Fermi velocity and density for a set of crystals of space group P4mm

The Fermi velocity and density given here for 8 crystals of space group P4mm came from LDA calculations run in VASP.

```
crystal,mean Fermi velocity (×10⁵ m/s),density (g/cm³)
TiFeIrRe,2.347,15.094
NbAlPtRu,4.063,11.894
NiIrSi2,4.363,10.274
NiPtSi2,5.793,10.081
TiCu2Mo,2.269,8.461
CoNiSiSn,3.485,8.282
NiPdSi2,6.543,7.352
AlCuO2,1.770,5.024
```

The table showed no evident trend linking the Fermi velocity to the density.